The following table holds calculated maximum atomic spin moment and gap between filled and empty levels for 9 point defects in crystals that contain silicon. The calculations used HSEsol and were run in VASP 6.6.1. All structures used here had first been relaxed with r2SCAN.

```
crystal     crystal structure                                      defect  max. spin moment of an atom (μB)  gap between filled and empty levels (eV)
Si3N4                  P6_3/m   N vacancy (site 1 of 2), cell of 27 atoms                             0.108                                       0.0
Si2Ge                    C2/m  Si vacancy (site 3 of 4), cell of 71 atoms                             0.193                                       0.0
SiCO4                  I4_1md                   P-doped, cell of 24 atoms                             0.268                                       0.4
Si5SnN8                    Pm                                     6.25% O                             0.289                                       1.0
SiO2                   P3_221                                    8.33% Au                             0.291                                       1.1
Si3Ge2SnN8                 C2                  In-doped, cell of 28 atoms                             0.425                                       1.1
SiGeO4                   Cmmm                Ge vacancy, cell of 23 atoms                             0.494                                       0.0
CrSiTe3                     –           Fe-doped, sheet, cell of 30 atoms                             3.445                                       0.8
SiGe              zinc blende                  Mn-doped, cell of 32 atoms                             3.994                                       0.0
```

Of the crystals in the table, Mn-doped SiGe has the largest maximum atomic spin moment, 3.994 μB, and the N vacancy in Si3N4 the smallest maximum atomic spin moment, 0.108 μB. The maximum atomic spin moment does not follow the gap between filled and empty levels in any recognisable way within this table.